Table of density of states near the Fermi level and Fermi velocity for crystals of space group R-3m

Listed below are 12 crystals of space group R-3m with their density of states near the Fermi level and Fermi velocity, all calculated with optB88-vdW using SIESTA 5.4.2. The structures were not relaxed with the method used here but with PBE.

| crystal | DOS within 0.2 eV of the Fermi level (states/eV per atom) | mean Fermi velocity (×10⁵ m/s) |
|---|---|---|
| CoPt | 1.122 | 3.726 |
| CoCu | 0.993 | 3.388 |
| TiMoN2 | 0.562 | 5.164 |
| ZrTiN2 | 0.408 | 6.471 |
| NiAu | 1.254 | 2.903 |
| CoPd | 1.159 | 3.368 |
| AgPt | 0.413 | 8.312 |
| CoAg | 1.122 | 3.220 |
| CuPt | 0.417 | 7.548 |
| NiPt | 1.524 | 3.197 |
| Ni3Ir | 1.808 | 2.318 |
| ZrMoN2 | 0.564 | 4.539 |

Among these crystals, the Fermi velocity is highest for AgPt (8.312 ×10⁵ m/s) and lowest for Ni3Ir (2.318 ×10⁵ m/s). The Fermi velocity tends to fall as the density of states near the Fermi level rises across the table. CoPt has a higher density of states near the Fermi level than CoCu, 1.122 states/eV per atom against 0.993 states/eV per atom. Its Fermi velocity is nevertheless higher, 3.726 ×10⁵ m/s against 3.388 ×10⁵ m/s. The 3 crystals that contain nickel have a mean Fermi velocity of 2.806 ×10⁵ m/s. The others have a mean Fermi velocity of 5.082 ×10⁵ m/s.